The table reports substitution energy and maximum gap near the Fermi level for 12 calcium-doped crystals. These values were not measured but calculated, with r2SCAN in the unnamed plane-wave code.

```
crystal    crystal structure                                                               defect  substitution energy (eV)  max. gap near the Fermi level (eV)
SrCl2               fluorite                                           Ca-doped, cell of 48 atoms                      0.55                               5.866
YTaO4                   P2/c                                           Ca-doped, cell of 24 atoms                      4.54                               4.557
ZrO2                P4_2/nmc                                           Ca-doped, cell of 48 atoms                      7.22                               4.548
LaAlO3                  R-3c                                           Ca-doped, cell of 40 atoms                      3.83                               4.444
BaSb2O6                P-31m                                           Ca-doped, cell of 54 atoms                      0.72                               3.730
MgSe                wurtzite                                           Ca-doped, cell of 36 atoms                     -0.92                               3.327
BaTiO3                   R3m                                           Ca-doped, cell of 45 atoms                      0.31                               2.824
ZnS                   P6_3mc                                           Ca-doped, cell of 32 atoms                     -1.54                               2.652
LiO                 P6_3/mmc                                           Ca-doped, cell of 72 atoms                      0.48                               2.234
KMgP                    Cmme  Ca-doped, −4.5% biaxial strain in the (110) plane, cell of 24 atoms                      0.91                               2.104
CdS              zinc blende                                           Ca-doped, cell of 32 atoms                     -2.55                               1.689
Cu2ZnSnS4              I-42m                                           Ca-doped, cell of 32 atoms                     -1.76                               0.462
```

Crystals with a larger maximum gap near the Fermi level tend to have a higher substitution energy as well. The tendency does not hold for Ca-doped MgSe and Ca-doped KMgP. With a maximum gap near the Fermi level of 3.327 eV, Ca-doped MgSe exceeds Ca-doped KMgP (2.104 eV), but its substitution energy, -0.92 eV, is lower than that of Ca-doped KMgP, 0.91 eV. Averaged over the 3 crystals that contain sulfur, the maximum gap near the Fermi level is 1.601 eV. For the other crystals, the average is 3.737 eV.

All defects considered are neutral. Their energies are given for atoms exchanged with the pure elements.